The following table gives calculated values of work function and density of states near the Fermi level for 8 films that contain silicon. The calculations were carried out in GPAW at the PBEsol level. As a preliminary step, the crystal structures had been relaxed with LDA, and these structures were then used unchanged.

```
crystal          crystal structure                    film  work function (eV)  DOS within 0.2 eV of the Fermi level (states/eV per atom)
Hf2Si(101)                  I4/mcm                  14.0 Å                 3.5                                                        0.6
ZrPt4Si2Ge(100)                  –  7 Å, Zr at the surface                 4.1                                                        0.4
TiSiGe(010)                   Fdd2                   4.3 Å                 4.2                                                        0.7
ZrPtSi2(100)                Pmn2_1                   4.1 Å                 4.5                                                        0.5
SiGe2C(11-20)                  R3m                   8.8 Å                 4.5                                                        0.3
CoNiSiSn(110)                 P4mm                   4.5 Å                 4.6                                                        0.9
Pt2SiGe(100)                     –  7 Å, Ge at the surface                 4.9                                                        0.4
CoSi2(111)                fluorite                  12.2 Å                 5.0                                                        0.5
```

Sorting the crystals by work function does not bring their density of states near the Fermi level into any recognizable order. The mean density of states near the Fermi level amounts to 0.5 states/eV per atom among the 4 crystals that contain germanium and to 0.6 states/eV per atom among the remaining ones.